**Maximum instantaneous d-shell moment and maximum lasting d-shell moment of selected crystals of space group P4/mmm**

The table lists the maximum instantaneous d-shell moment and maximum lasting d-shell moment of 16 crystals of space group P4/mmm, calculated at the PBEsol+DMFT level with w2dynamics 1.1.5 on the bands of Quantum ESPRESSO 7.5. Prior to these calculations, all structures had been relaxed using r2SCAN. The calculations assume a paramagnet at 600 K. The mean atomic mass is fixed by the chemical formula and therefore does not depend on the calculations.

| crystal | mean atomic mass (u) | max. instantaneous moment of a d shell (μB) | max. lasting moment of a d shell (μB) |
|---|---|---|---|
| Sr2TaFeO6 | 50.80 | 4.6 | 4.60 |
| CaCrO2 | 31.02 | 3.8 | 3.76 |
| MnAlCo2 | 49.95 | 3.5 | 3.27 |
| AlGaFe2Co4 | 55.52 | 2.8 | 2.59 |
| Mn5AlSi4 | 41.40 | 2.6 | 2.06 |
| TaNbAl6 | 54.47 | 1.7 | 0.05 |
| TaNbB2 | 73.87 | 1.6 | 0.04 |
| RuPb2 | 171.82 | 1.5 | 0.23 |
| Al2Ru | 51.68 | 1.4 | 0.05 |
| Al4CoNi | 37.59 | 1.3 | 0.16 |
| AlCuRh2 | 74.09 | 1.2 | 0.13 |
| InNiAu2 | 141.86 | 1.0 | 0.14 |
| NiIrSi4 | 60.54 | 1.0 | 0.00 |
| ZnCuO2 | 40.23 | 1.0 | 0.92 |
| TaAl3Ni2 | 63.21 | 0.9 | 0.03 |
| AgPd2Sn | 109.86 | 0.6 | 0.01 |

Of all entries, Sr2TaFeO6 shows the largest maximum instantaneous d-shell moment, 4.6 μB, whereas the maximum instantaneous d-shell moment of AgPd2Sn, 0.6 μB, is the smallest. Crystals with a larger maximum lasting d-shell moment tend to have a larger maximum instantaneous d-shell moment. A counterexample is given by ZnCuO2 and TaNbB2. With a maximum lasting d-shell moment of 0.92 μB, ZnCuO2 exceeds TaNbB2 (0.04 μB) in this respect, but its maximum instantaneous d-shell moment, 1.0 μB, is smaller than the 1.6 μB found for TaNbB2. Averaged over the 3 crystals that contain oxygen, the maximum instantaneous d-shell moment is 3.1 μB. The other crystals average 1.6 μB.